# Point defects in crystals that contain zinc, with calculated maximum gap near the Fermi level, change in volume per atom and distance to the site's neighbours

For 9 point defects in crystals that contain zinc, the maximum gap near the Fermi level, change in volume per atom and distance to the site's neighbours given here were computed at the PBEsol level using VASP.

| crystal | crystal structure | defect | max. gap near the Fermi level (eV) | change in volume (%) | mean distance to neighbours (Å) |
|---|---|---|---|---|---|
| ZnCdTe2 | P3m1 | 12.5% As | 0.73 | −3.61 | 2.46 |
| ZnTe | P6_422 | 8.33% As | 0.37 | −2.21 | 2.43 |
| ZnS | R3m | 5.56% Cu | 1.75 | −0.77 | 2.27 |
| MgZnCdO3 | P2_1/m | Ga-doped, cell of 24 atoms | 0.84 | −0.57 | 2.12 |
| Mg2Zn3O5 | Imm2 | Al-doped, cell of 30 atoms | 1.54 | 0.00 | 1.80 |
| Zn3Al2S6 | R3 | 16.7% P | 2.60 | 0.42 | 2.33 |
| ZnO | rock salt | 6.25% H | 1.54 | 1.13 | 2.17 |
| Mg3Zn5S8 | Pm | Cd-doped, cell of 32 atoms | 2.23 | 1.63 | 2.50 |
| MgZnO2 | P3m1 | La-doped, cell of 32 atoms | 1.31 | 5.35 | 2.23 |

The largest distance to the site's neighbours in the table belongs to Cd-doped Mg3Zn5S8 (2.50 Å), and the smallest to Al-doped Mg2Zn3O5 (1.80 Å). In this set of crystals, the distance to the site's neighbours shows no clear dependence on the change in volume per atom. The 4 crystals that contain oxygen have a mean distance to the site's neighbours of 2.08 Å, compared with 2.40 Å for the others.